The table lists the band gaps of 10 crystals of space group P3m1 that contain selenium, calculated with rSCAN in VASP 6.6.1. Before these calculations, all structures were relaxed with PBEsol. No calculation is involved in the mean atomic mass. It is fixed by the formula.

```
crystal	band gap (eV)	mean atomic mass (u)
HgPb2Te2Se	0.801	158.19
Sn2PbTe2Se	0.265	129.80
HgCdSe2	0.000	117.74
Cd4Pb2Se3S3	1.389	99.76
Cd4Hg2Se3S3	0.273	98.66
ZnCd2Se3	1.123	87.85
Cd2SeS	1.066	83.96
MnCdSe2	0.833	81.32
Zn2Cd4Se3S3	1.230	76.12
MgZnSeS	2.596	50.18
```

Across the table, the band gap largely falls as the mean atomic mass rises. The trend does not hold for Cd4Pb2Se3S3 compared with MnCdSe2. With a mean atomic mass of 99.76 u against 81.32 u, Cd4Pb2Se3S3 still has the larger band gap, 1.389 eV against 0.833 eV. Crystals that contain zinc, 3 in total, average 1.650 eV in band gap. The remaining crystals average 0.661 eV.